Calculated values of volume per atom and density for a set of crystals that contain zirconium

This table collects 13 crystals that contain zirconium. Their volume per atom and density were calculated with MACE at the MACE-MPA-0 level.

```
crystal                volume per atom (Å³)  density (g/cm³)
ZrSe2 (I4_1/amd)                       27.6             5.00
ZrHfTi2O8 (Amm2)                       10.9             6.26
Ba2ZrNb3Pb2O12 (I4mm)                  14.4             7.20
ZrTiN2 (P-3m1)                         11.2             6.19
Zr3SnO8 (Immm)                         13.2             5.45
ZrHfTiNbO8 (I-4)                       11.2             6.66
LaZrNO2 (Pmma)                         14.7             6.25
Zr2HfGeO8 (Pmm2)                       11.3             6.85
ZrTiSnPbO6 (R3m)                       14.1             6.58
ZrHf2GeO8 (R3m)                        10.6             8.44
ZrZnAl2N4 (Pm)                         12.3             4.51
ZrHfMo4 (F-43m)                        18.1             9.99
ZrRu (CsCl type)                       17.6             9.07
```

- If you sort by volume per atom, ZrSe2 comes out on top with 27.6 Å³, while ZrHf2GeO8 sits at the bottom with 10.6 Å³.
- In this table, density and volume per atom do not appear to be related in any clear way.
- Density is the mean atomic mass divided by the volume per atom. With mass in u and volume in Å³, multiplying by 1.6605 gives g/cm³.
- Averaged over the 8 crystals that contain oxygen, the volume per atom is 12.6 Å³. For the remaining crystals it is 17.4 Å³.